# Table of mean nearest-neighbour distance, formation energy, Debye temperature and bulk modulus for crystals of space group Pc

The table below lists the mean nearest-neighbour distance, formation energy, Debye temperature and bulk modulus of 10 crystals of space group Pc, calculated with MACE-MPA-0 in MACE 0.3.16.

| crystal | mean nearest-neighbour distance (Å) | formation energy (eV/atom) | elastic Debye temperature (K) | bulk modulus (GPa) |
|---|---|---|---|---|
| InAgTeSe | 2.7032 | -0.37 | 153.09 | 37.5 |
| GaInAsN | 2.1693 | -0.03 | 264.19 | 72.3 |
| Zn2SiGeAs4 | 2.4256 | -0.18 | 291.18 | 69.5 |
| Li2MgSnS4 | 2.4299 | -1.06 | 297.62 | 34.1 |
| Si3Ge3Sn2 | 2.4663 | 0.08 | 300.07 | 63.9 |
| Cd2SiSnN4 | 1.9693 | -0.17 | 404.31 | 132.7 |
| ZrHf3Si4 | 2.5662 | -0.86 | 436.94 | 158.0 |
| Li2GeSnN2O2 | 1.8821 | -1.12 | 454.51 | 71.9 |
| HfGeO4 | 1.8792 | -2.72 | 483.77 | 183.8 |
| ZnCdSiGeO6 | 1.8952 | -1.79 | 627.27 | 205.6 |

- In general, the higher the Debye temperature, the higher the bulk modulus, although the trend is not strict.
- An exception: Si3Ge3Sn2 has a higher Debye temperature than GaInAsN (300.07 K and 264.19 K), but the bulk modulus of Si3Ge3Sn2, 63.9 GPa, is lower than that of GaInAsN, 72.3 GPa.
- Reading down the Debye temperature column, the highest value is that of ZnCdSiGeO6, 627.27 K, and the lowest value is that of InAgTeSe, 153.09 K.